For 15 films that contain gold, we calculated the density of states near the Fermi level and work function with LDA, using GPAW. The results are collected in the table below. The geometries used throughout were relaxed beforehand with PBE, a different method from the one used for the properties.

| crystal | crystal structure | film | DOS within 0.2 eV of the Fermi level (states/eV per atom) | work function (eV) |
|---|---|---|---|---|
| AuPd(100) | P4/nmm | 4.3 Å | 1.08 | 5.3 |
| CoCuAu(0001) | – | 13 Å, Au at the surface | 0.99 | 5.0 |
| Ni2AuSn(110) | Heusler | 8.8 Å | 0.66 | 5.1 |
| Al4AuPd(11-20) | R-3m | 4.2 Å | 0.63 | 4.7 |
| ScMnAu4(010) | C2/m | 3.6 Å | 0.52 | 4.6 |
| Cu3AuSn4(010) | C2/m | 8.5 Å | 0.46 | 4.6 |
| AuPdSn2(010) | – | 8 Å, Au at the surface | 0.42 | 4.7 |
| Au2PbP2(110) | Cmcm | 6.4 Å | 0.37 | 4.8 |
| ZnAuGe2(010) | Pmn2_1 | 13.0 Å | 0.33 | 4.5 |
| GaAu(100) | Pnma | 12.4 Å | 0.31 | 4.7 |
| Mg3Au(0001) | P6_3/mmc | 17.2 Å | 0.31 | 3.4 |
| Li2Zn3Au(111) | – | 11 Å, Au at the surface | 0.31 | 4.7 |
| Al3Cu2Au(001) | – | 13 Å, Au at the surface | 0.30 | 5.0 |
| CuAu(110) | P4/mmm | 10.1 Å | 0.30 | 5.2 |
| AgAu2(0001) | – | 7 Å, Au at the surface | 0.30 | 5.1 |

The work function and the density of states near the Fermi level vary largely independently of each other across the table. The mean density of states near the Fermi level is 0.71 states/eV per atom among the 3 entries that contain palladium and 0.43 states/eV per atom among those that do not.